### Band gaps in crystals that contain hydrogen

Below are band gaps for 6 crystals that contain hydrogen. The values come from rSCAN calculations run in Quantum ESPRESSO 7.5. Geometries were taken from r2SCAN+D3(BJ) relaxations done before these calculations. The mean atomic mass is not a calculated result. It follows from the formula.

| crystal | structure | band gap (eV) | mean atomic mass (u) |
|---|---|---|---|
| H2O | P4_2nm | 6.255 | 6 |
| H2S | P4_2nm | 5.010 | 11 |
| K2CaH2Br2 | P4/mmm | 3.973 | 40 |
| K2SrH2Br2 | P4/mmm | 3.350 | 47 |
| K2ZnH2Br2 | P4/mmm | 1.267 | 44 |
| K2CdH2Br2 | P4/mmm | 0.698 | 50 |

6.255 eV for H2O is the largest band gap listed. The smallest is 0.698 eV, for K2CdH2Br2. The table shows a tendency: a larger band gap goes mostly with a lower mean atomic mass. K2SrH2Br2 and K2ZnH2Br2 go against this. K2SrH2Br2 has the larger band gap (3.350 eV against 1.267 eV), yet its mean atomic mass is higher: 47 u against 44 u. Calculations of this kind do not show whether all these crystals can be made. Some exist only on paper.